## Crystals that contain tin: density and mean nearest-neighbour distance from calculation

The table lists the calculated density and mean nearest-neighbour distance of 11 crystals that contain tin, obtained at the MS2 level with GPAW 26.7.0.

```
crystal	structure	density (g/cm³)	mean nearest-neighbour distance (Å)
Ca3SnO	Pm-3m	3.758	2.6149
KSnSb	P6_3mc	4.276	3.1130
SiGeSn2	P-4m2	5.065	2.6145
Ge5Sn	P3m1	5.400	2.4840
SiSnC2	P-4m2	5.504	1.9811
SnSe	rock salt	6.166	2.9858
SnC	P6_3mc	6.801	2.1796
ZrNiSn	half-Heusler	7.950	2.6314
ScAuSn	half-Heusler	8.993	2.7860
Ni2Cu3AgSn2	R3m	9.699	2.5637
HfPt2Sn	Heusler	16.181	2.8401
```

No crystal in the table exceeded the mean nearest-neighbour distance of KSnSb, which came to 3.1130 Å, and none fell below the 1.9811 Å of SiSnC2. In this table, the mean nearest-neighbour distance and the density showed no clear relation to each other.